**Surface energy and mean nearest-neighbour distance of films with (11-20) faces that contain carbon**

For 16 films with (11-20) faces that contain carbon we calculated the surface energy and mean nearest-neighbour distance with PET-MAD-S 1.6, using UPET. The results are collected in the table below.

| crystal | crystal structure | film | surface energy (J/m²) | mean nearest-neighbour distance (Å) |
|---|---|---|---|---|
| Cs2PdC2(11-20) | P-3m1 | 5.8 Å | 0.1 | 2.1534 |
| Al2TeC(11-20) | R3m | 12.7 Å | 0.4 | 2.1075 |
| Si2GeC(11-20) | P3m1 | 7.0 Å | 0.6 | 2.0356 |
| Ge2Sn3C(11-20) | P3m1 | 8.1 Å | 0.7 | 2.4043 |
| Si6GeC(11-20) | P3m1 | 3.7 Å | 0.8 | 2.0952 |
| Si3C(11-20) | R3m | 4.9 Å | 1.2 | 1.9648 |
| NbGaC2(11-20) | P-3m1 | 3.5 Å | 1.8 | 1.9992 |
| TiSiC2(11-20) | R3m | 8.0 Å | 2.1 | 1.8844 |
| SiC2(11-20) | P3m1 | 4.4 Å | 2.3 | 1.6375 |
| NbSi3C4(11-20) | R3m | 7.8 Å | 2.5 | 1.8631 |
| Cr2GaC(11-20) | P6_3/mmc | 7.1 Å | 2.6 | 2.0673 |
| SiC(11-20) | P3m1 | 9.3 Å | 2.9 | 1.7328 |
| Ti2CN(11-20) | R-3m | 6.0 Å | 3.4 | 1.9966 |
| ZrHfC2(11-20) | R-3m | 9.9 Å | 3.6 | 2.2300 |
| Ta2C(11-20) | CdI2 type | 4.6 Å | 3.8 | 2.1121 |
| TaWC(11-20) | P3m1 | 7.7 Å | 3.8 | 2.0996 |

- The mean nearest-neighbour distance of Si6GeC(11-20) (2.0952 Å) is close to that of Ta2C(11-20) (2.1121 Å), whereas their surface energies differ appreciably (0.8 J/m² and 3.8 J/m²).
- For the crystals in the table, the mean nearest-neighbour distance and the surface energy appear to be unrelated.
- The 3 crystals that contain germanium have a mean surface energy of 0.7 J/m², compared with 2.3 J/m² for the remainder.